# Results for point defects in crystals that contain oxygen: change in volume per atom and maximum gap near the Fermi level

This table lists the change in volume per atom and maximum gap near the Fermi level of 16 point defects in crystals that contain oxygen. All values were calculated with r2SCAN in the unnamed plane-wave code.

| crystal | crystal structure | defect | change in volume (%) | max. gap near the Fermi level (eV) |
|---|---|---|---|---|
| AlGaIn2O6 | P-6m2 | Ge-doped, cell of 40 atoms | -0.874 | 2.25 |
| HfO2 | Pca2_1 | 6.25% H | -0.424 | 3.43 |
| ZnAl2O4 | spinel | S-doped, cell of 28 atoms | 4.667 | 3.59 |
| Sr2ZnCu2S2O2 | I4/mmm | 25% Cl | 4.933 | 0.48 |
| AlGa3O6 | R3 | 8.33% Ge | 1.305 | 3.58 |
| PbTiO3 | P4mm | Cd-doped, cell of 40 atoms | 3.752 | 2.32 |
| ZnSnO3 | R-3 | Se-doped, cell of 40 atoms | 2.209 | 1.61 |
| SiO2 | P4_12_12 | 25% Au | -4.747 | 2.43 |
| AlBiO3 | R3c | 7.14% Sb | 0.286 | 3.34 |
| WO3 | P4/ncc | Fe-doped, cell of 32 atoms | -1.929 | 0.41 |
| K2Al2Sb2O7 | P-3m1 | Pb-doped, cell of 26 atoms | 1.647 | 3.02 |
| Si3SnO8 | Immm | Al-doped, cell of 48 atoms | 1.074 | 4.55 |
| Y2Si2O7 | C2/m | In-doped, cell of 44 atoms | -1.128 | 4.96 |
| MgZnO2 | R-3m | F-doped, cell of 28 atoms | 3.150 | 2.96 |
| BaAl2O4 | P6_322 | Cd-doped, cell of 42 atoms | 2.635 | 3.83 |
| BaTiO3 | P4mm | 12.5% Sr | -1.053 | 2.24 |

Of all crystals here, Sr2ZnCu2S2O2 with 25% Cl has the largest change in volume per atom: 4.933 %. SiO2 with 25% Au has the smallest change in volume per atom: -4.747 %. In this table, the change in volume per atom and the maximum gap near the Fermi level show no clear relation. Among the crystals that contain zinc, 4 in all, the mean change in volume per atom is 3.740 %. Among the others it is 0.045 %.